**Summary of mean nearest-neighbour distance and surface energy in films that contain arsenic**

For 19 films that contain arsenic, we calculated the mean nearest-neighbour distance and surface energy with PET-MAD-S 1.6, using UPET, and collect the results here.

| crystal | crystal structure | film | mean nearest-neighbour distance (Å) | surface energy (J/m²) |
|---|---|---|---|---|
| ScAlIn2As4(11-20) | P3m1 | 10.6 Å | 2.55 | 0.617 |
| In3SbAsP(010) | Imm2 | 6.5 Å | 2.63 | 0.589 |
| Ba2AuPtAs2(11-20) | P-6m2 | 4.4 Å | 2.67 | 0.663 |
| BeGeAs2(11-20) | P3m1 | 9.5 Å | 2.28 | 0.742 |
| Al3In2SbAs4(11-20) | R3m | 8.4 Å | 2.50 | 0.629 |
| InAs(10-10) | wurtzite | 11.2 Å | 2.61 | 0.504 |
| Ga5InAs6(010) | Cm | 12.2 Å | 2.45 | 0.639 |
| Ga3AsP2(11-20) | P3m1 | 5.8 Å | 2.35 | 0.842 |
| AlInSbAs(11-20) | R3m | 7.8 Å | 2.62 | 0.383 |
| AlGaAsN(11-20) | P3m1 | 7.2 Å | 1.99 | 0.172 |
| GaInAsN(11-20) | R3m | 5.4 Å | 2.14 | 0.214 |
| PdAs2(001) | Pa-3 | 12.2 Å | 2.44 | 0.907 |
| B2SbAs(11-20) | R3m | 3.5 Å | 2.02 | 1.019 |
| Cd2AsCl(11-20) | P3m1 | 8.9 Å | 2.56 | 0.199 |
| Al2Ga2SbAs3(11-20) | R3m | 6.1 Å | 2.46 | 0.731 |
| Ca4As2O(100) | I4/mmm | 11.2 Å | 2.56 | 1.054 |
| Al2GaSb2As(010) | Imm2 | 12.7 Å | 2.53 | 0.672 |
| PtSbAs(001) | P2_13 | 6.2 Å | 2.51 | 0.959 |
| Ga5Sb2As2P(100) | Imm2 | 8.3 Å | 2.45 | 0.606 |

Of all entries, Ba2AuPtAs2(11-20) has the largest mean nearest-neighbour distance, at 2.67 Å, and AlGaAsN(11-20) the smallest, at 1.99 Å. Comparing mean nearest-neighbour distance with surface energy across the table reveals no clear pattern. The mean nearest-neighbour distance of ScAlIn2As4(11-20) is 2.55 Å and that of Ca4As2O(100) is 2.56 Å, nearly equal, but the surface energies differ clearly, 0.617 J/m² versus 1.054 J/m².